# Mean nearest-neighbour distance and minimum direct gap in a set of crystals of space group P3m1

This table covers mean nearest-neighbour distance and minimum direct gap for 11 crystals of space group P3m1. The numbers come from calculations. They were run in Quantum ESPRESSO 7.5 with rVV10.

\begin{tabular}{lrr}
\hline
crystal & mean nearest-neighbour distance (Å) & minimum direct gap (eV) \\
\hline
AlGa2N3 & 1.943 & 2.0 \\
BaAlSiH & 2.157 & 1.2 \\
SiGeP2 & 2.326 & 1.2 \\
W2Se3S & 2.526 & 1.2 \\
Zr2SeS3 & 2.610 & 1.0 \\
In3GeSbS7 & 2.649 & 0.9 \\
HgPbS2 & 2.668 & 0.7 \\
WMoTe3S & 2.671 & 0.6 \\
Sc3GeSbSe7 & 2.739 & 0.9 \\
HgPbSe2 & 2.783 & 0.4 \\
HgPbTe2 & 2.958 & 0.3 \\
\hline
\end{tabular}

A larger mean nearest-neighbour distance mostly goes with a smaller minimum direct gap. The link is not strict. Not every pair fits. Sc3GeSbSe7 has the larger mean nearest-neighbour distance, 2.739 Å compared with 2.668 Å for HgPbS2. Its minimum direct gap, 0.9 eV, is larger than the 0.7 eV of HgPbS2. Consider HgPbS2 0.7 eV, HgPbSe2 0.4 eV, HgPbTe2 0.3 eV. One element is replaced by the next in its group. The minimum direct gap goes down each time.